# Maximum shift of a host atom and density of states near the Fermi level in carbon interstitials

Calculations with PBE in VASP give the maximum shift of a host atom and density of states near the Fermi level shown here. The set holds 14 carbon interstitials.

```
crystal  crystal structure                            defect  max. shift of a host atom (Å)  DOS within 0.4 eV of the Fermi level (states/eV per atom)
YB6                  Pm-3m  C interstitial, cell of 29 atoms                          0.418                                                       0.10
Be                     hcp  C interstitial, cell of 37 atoms                          0.093                                                       0.14
ZrTa2C3               Pmmn  C interstitial, cell of 25 atoms                          0.356                                                       0.26
TaC              rock salt  C interstitial, cell of 33 atoms                          0.348                                                       0.30
TaSiC2                P3m1  C interstitial, cell of 37 atoms                          0.338                                                       0.31
Hf3N2                 R-3m  C interstitial, cell of 36 atoms                          0.093                                                       0.32
Mg3ZnN               Pm-3m  C interstitial, cell of 41 atoms                          0.117                                                       0.32
Ti4CN3              P4/mmm  C interstitial, cell of 33 atoms                          1.292                                                       0.33
TaMo3N4              P-3m1  C interstitial, cell of 33 atoms                          0.795                                                       0.38
WP                 WC type  C interstitial, cell of 37 atoms                          0.166                                                       0.40
RuO2              P4_2/mnm  C interstitial, cell of 25 atoms                          0.420                                                       0.53
Fe                     bcc  C interstitial, cell of 33 atoms                          0.345                                                       0.88
Fe3N                P6_322  C interstitial, cell of 25 atoms                          0.083                                                       0.91
Ba3Ca             P6_3/mmc  C interstitial, cell of 25 atoms                          0.498                                                       1.66
```

Compare density of states near the Fermi level with maximum shift of a host atom. No clear pattern emerges in this table. At the top of the range is the C interstitial in Ba3Ca, with the highest density of states near the Fermi level: 1.66 states/eV per atom. At the bottom is the C interstitial in YB6, with 0.10 states/eV per atom.